## Computed minimum direct gaps of crystals that contain selenium

This record gives calculated minimum direct gaps for 12 crystals that contain selenium. The calculations were run in VASP 6.6.1 with G0W0@PBE. Before these calculations, all structures were relaxed with rev-vdW-DF2. The mean atomic mass column was taken from the formula, not from the calculations.

```
crystal,mean atomic mass (u),minimum direct gap (eV)
PbSe (rock salt),143.09,0.713
Ge2Sn2TeSeS2 (Pm),81.67,0.861
MoTeSe (P-6m2),100.84,0.933
Sn4Se3S (Pm),92.98,1.100
Sn3Se5S (P3m1),87.01,1.280
Ge4Se3S (Pm),69.94,1.312
SnSe2 (CdI2 type),92.22,1.323
Ge2SeS (P2_1/m),64.07,1.418
Ge4SeS3 (Pm),58.21,1.505
MoTeSe (P6_3mc),100.84,1.569
SiSe2 (CdI2 type),62.01,1.783
B2SeC (P3m1),28.15,4.189
```

The minimum direct gap ranged from 0.713 eV for PbSe to 4.189 eV for B2SeC. A higher mean atomic mass mostly went together with a smaller minimum direct gap. MoTeSe (P6_3mc) and Ge2Sn2TeSeS2 went against this trend. MoTeSe (P6_3mc) had the higher mean atomic mass of the two (100.84 u against 81.67 u), yet its minimum direct gap was larger: 1.569 eV against 0.861 eV.